## Maximum gap near the Fermi level and distance to the site's neighbours of point defects in crystals that contain nitrogen

This file covers 8 point defects in crystals that contain nitrogen. Their maximum gap near the Fermi level and distance to the site's neighbours are results of calculations with PBEsol in the unnamed plane-wave code, not measured values.

```
crystal   crystal structure                                                                defect  max. gap near the Fermi level (eV)  mean distance to neighbours (Å)
MgGeN2               Pna2_1                                             S-doped, cell of 32 atoms                                 2.4                           2.3589
YSc2InN4              I-4m2  Ge-doped, −0.75% biaxial strain in the (001) plane, cell of 40 atoms                                 0.6                           2.2562
BN                 wurtzite                                            Cu-doped, cell of 48 atoms                                 4.4                           1.8199
ZrHf2N4                 R3m                                                               6.25% O                                 0.7                           2.2086
Sn3N4                  P31c                                            Al-doped, cell of 28 atoms                                 0.6                           1.8867
Si5GeN8                 I-4                                                                10% In                                 2.7                           2.0862
LaN3O6                  R3m                                                               16.7% C                                 1.0                           1.2370
MgCN2              P6_3/mmc                                            Au-doped, cell of 72 atoms                                 1.8                           2.3523
```

No systematic connection between the maximum gap near the Fermi level and the distance to the site's neighbours is apparent in these data.